# Computed mean nearest-neighbour distance and density for crystals of three elements

The table lists the calculated mean nearest-neighbour distance and density of 8 crystals of three elements, obtained with PBE in GPAW 26.7.0. The column of mean atomic mass comes from the formula, not from the calculations.

```
crystal    structure  mean atomic mass (u)  mean nearest-neighbour distance (Å)  density (g/cm³)
CsAuBr3         C2/m                 113.9                               2.8003            5.084
ScNbSe3          R-3                  75.0                               2.6576            5.542
In2AsN        Pmn2_1                  79.6                               2.3079            6.103
Co3RhSi4          R3                  49.0                               2.3482            7.013
NiRuGe4         R-3m                  75.0                               2.5034            7.516
Zn3Ag3Sn2       Pmm2                  94.6                               2.8272            8.101
NbWO4         P2_1/c                  56.8                               2.0311            8.846
Ru4Ge3Sn          R3                  92.6                               2.5151           10.003
```

Among these crystals, Ru4Ge3Sn has the highest density, at 10.003 g/cm³, and CsAuBr3 the lowest density, at 5.084 g/cm³. No clear relation between mean nearest-neighbour distance and density appears in these data.